### Volume per atom, density and band gap of crystals of space group P4mm

For 9 crystals of space group P4mm I have computed the volume per atom, density and band gap with r2SCAN, using the unnamed plane-wave code. The results are collected in the table below. The column of mean atomic masses stands apart from the others: its values follow from the composition alone.

| crystal | mean atomic mass (u) | volume per atom (Å³) | density (g/cm³) | band gap (eV) |
|---|---|---|---|---|
| KTaO3 | 53.61 | 12.71 | 7.0 | 2.63 |
| KNbO3 | 36.00 | 12.98 | 4.6 | 2.00 |
| GdN | 85.63 | 13.76 | 10.3 | 0.00 |
| CaO | 28.04 | 12.23 | 3.8 | 3.28 |
| Al3Cu | 36.12 | 14.71 | 4.1 | 0.00 |
| TiCo | 53.40 | 13.35 | 6.6 | 0.00 |
| GdO | 86.62 | 13.43 | 10.7 | 0.00 |
| PbTiO3 | 60.61 | 13.25 | 7.6 | 2.15 |
| SnSe | 98.84 | 27.27 | 6.0 | 0.34 |

A higher density goes, in most cases, with a higher mean atomic mass. A counterexample: PbTiO3 (density 7.6 g/cm³, mean atomic mass 60.61 u) and SnSe (density 6.0 g/cm³, mean atomic mass 98.84 u). The density of PbTiO3 is higher, yet its mean atomic mass is lower. One might expect SnSe, with its heavier atoms, to be denser than PbTiO3. It is not, because each atom in SnSe occupies 27.27 Å³, compared with 13.25 Å³ in PbTiO3, and this extra volume more than offsets the extra mass. No crystal in the table exceeds GdO in density (10.7 g/cm³), and none falls below CaO (3.8 g/cm³).